Volume per atom, Poisson's ratio and transverse speed of sound of crystals that contain copper, computed values

The volume per atom, Poisson's ratio and transverse speed of sound of the 7 crystals that contain copper in the following table are calculated values, obtained with r2SCAN as implemented in the unnamed code. Unlike the other columns, the mean atomic mass is derived from the formula rather than calculated.

| crystal | structure | volume per atom (Å³) | Poisson's ratio | transverse speed of sound (km/s) | mean atomic mass (u) |
|---|---|---|---|---|---|
| Ga2CuAgTeSe3 | P1 | 24.65 | 0.3248 | 2.0 | 84 |
| BeCu3S4 | P-43m | 16.50 | 0.3399 | 2.8 | 41 |
| NiCuRu | P3m1 | 12.04 | 0.3109 | 3.1 | 74 |
| InCuSeS | Cc | 22.82 | 0.3317 | 2.2 | 72 |
| AlCuAgIr | P3m1 | 14.39 | 0.3189 | 2.4 | 98 |
| BaCuAgO2 | C2/c | 17.48 | 0.3588 | 1.8 | 68 |
| Cu2BrCl | P-4m2 | 20.86 | 0.4063 | 1.5 | 61 |

Of all the crystals in the table, NiCuRu shows the highest transverse speed of sound (3.1 km/s) and Cu2BrCl the lowest (1.5 km/s). The Poisson's ratio and the transverse speed of sound tend to move in opposite directions: where the Poisson's ratio is higher, the transverse speed of sound is mostly lower. The tendency does not hold for every pair. BeCu3S4 has the higher Poisson's ratio (0.3399 against 0.3248 for Ga2CuAgTeSe3), yet its transverse speed of sound of 2.8 km/s is higher than that of Ga2CuAgTeSe3, at 2.0 km/s.